Computed band gaps across crystals of space group Pmm2 that contain sulfur

This section collects band gaps for 10 crystals of space group Pmm2 that contain sulfur. The values are results of r2SCAN calculations carried out with GPAW. Unlike the other columns, the mean atomic mass is taken from the formula and not from the calculations.

```
crystal     mean atomic mass (u)  band gap (eV)
Na4Mg2SeS3                 31.57           3.19
Zn4Te2SeS                  78.47           1.45
ZnCd3Se2S2                 78.08           1.30
TaNbS5                     62.02           1.11
MgGeCS                     35.25           0.77
KAlTeS                     56.44           0.35
HgPbTeS                   141.86           0.00
HgSnTeS                   119.74           0.00
SnPbTeS                   121.39           0.00
Hg4Te2SeS                 146.07           0.00
```

The band gap and the mean atomic mass tend to move in opposite directions: a larger band gap usually comes with a lower mean atomic mass. Against this trend, Zn4Te2SeS has a larger band gap than MgGeCS (1.45 eV versus 0.77 eV), and still the mean atomic mass of Zn4Te2SeS is higher: 78.47 u against 35.25 u. The mean band gap is 1.59 eV for the crystals outside the group of 6 that contain tellurium, and 0.30 eV within that group.